### Calculated ionisation energy, electron affinity and mean nearest-neighbour distance of single layers

Calculations with WC in SIESTA gave the ionisation energy, electron affinity and mean nearest-neighbour distance of 13 single layers, which are collected in the table below.

```
crystal,ionisation energy (eV),electron affinity (eV),mean nearest-neighbour distance (Å)
MnBi2Te4,4.837,3.959,2.983
ZrSe2,5.705,5.258,2.691
ZrHfSn2Se8,5.977,5.374,2.676
GaInSe2,5.646,4.853,2.574
PtSnSe4,5.477,4.660,2.569
HfSe3,5.316,5.172,2.568
ZrS2,6.306,5.311,2.555
ZrTiSnS6,6.256,5.597,2.469
PbO,4.265,1.712,2.349
BSb,4.565,4.146,2.158
BAs,5.007,4.130,1.964
BP,5.209,4.293,1.876
NiO2,8.120,6.890,1.868
```

The mean nearest-neighbour distance and the ionisation energy did not appear to be related in any clear way for these crystals. Although their mean nearest-neighbour distance was almost identical, 1.876 Å for BP and 1.868 Å for NiO2, the two differed clearly in ionisation energy, with 5.209 eV against 8.120 eV. Of the crystals in the table, MnBi2Te4 had the largest mean nearest-neighbour distance, at 2.983 Å, and NiO2 the smallest, at 1.868 Å.